We calculated the electron–phonon coupling constant and bulk modulus for 11 crystals that contain ruthenium using r2SCAN in the unnamed plane-wave code, and the results are gathered in the table.

```
crystal	structure	electron–phonon coupling λ	bulk modulus (GPa)
Al2NiRu	P4/mmm	0.198	193.7
AlRu2Si	P4/mmm	0.233	252.1
Al2CoRu	P4/mmm	0.205	205.3
ZrRu	CsCl type	0.158	192.3
Ti2AlRu	P4/mmm	0.513	163.0
GaAgPtRu	F-43m	0.432	198.5
TiNbRuMo	F-43m	0.531	222.1
Al2CoRu	Heusler	0.119	208.3
Al2RhRu	Heusler	0.114	219.8
AlRu	NiAs type	0.338	207.7
Al2NiRu	Heusler	0.167	199.0
```

The electron–phonon coupling constant does not appear to depend in any clear way on the bulk modulus for these crystals. With a bulk modulus of 198.5 GPa, GaAgPtRu is close to Al2NiRu (Heusler) at 199.0 GPa. Their electron–phonon coupling constants are not close, though, at 0.432 and 0.167. The bulk modulus spans a range from 163.0 GPa for Ti2AlRu up to 252.1 GPa for AlRu2Si, which mark the lowest and highest values in the set.